The 12 crystals that contain titanium in the table below were calculated with r2SCAN in VASP, and for each we give the mean nearest-neighbour distance and formation energy.

```
crystal      structure  mean nearest-neighbour distance (Å)  formation energy (eV/atom)
HfTi2SnO8           P2                                1.953                       -3.09
Ti2NbMoO8         C222                                1.968                       -2.88
Hf2TiC2N          P3m1                                2.231                       -1.43
HfTi2W3N6         P3m1                                2.174                       -0.96
Ti3Ta2NbC6        P2/m                                2.175                       -0.94
TiNiGe            Pnma                                2.437                       -0.71
Ti2Ta2AlRu5       Amm2                                2.642                       -0.71
TiTaMoC3          P3m1                                2.187                       -0.60
TiAl              Pnma                                2.727                       -0.43
TiTaSi2Ge2        F222                                2.572                       -0.37
TiPd              R-3m                                2.743                       -0.36
TiNbAl10           R-3                                2.736                       -0.24
```

At the top end of the mean nearest-neighbour distance values sits TiPd with 2.743 Å. At the bottom end is HfTi2SnO8 with 1.953 Å. Crystals with a larger mean nearest-neighbour distance tend to have a higher formation energy as well, though not necessarily without exceptions. The trend does not hold for Hf2TiC2N and Ti3Ta2NbC6. Although the mean nearest-neighbour distance of Hf2TiC2N is larger (2.231 Å versus 2.175 Å), its formation energy (-1.43 eV/atom) is lower than that of Ti3Ta2NbC6 (-0.94 eV/atom).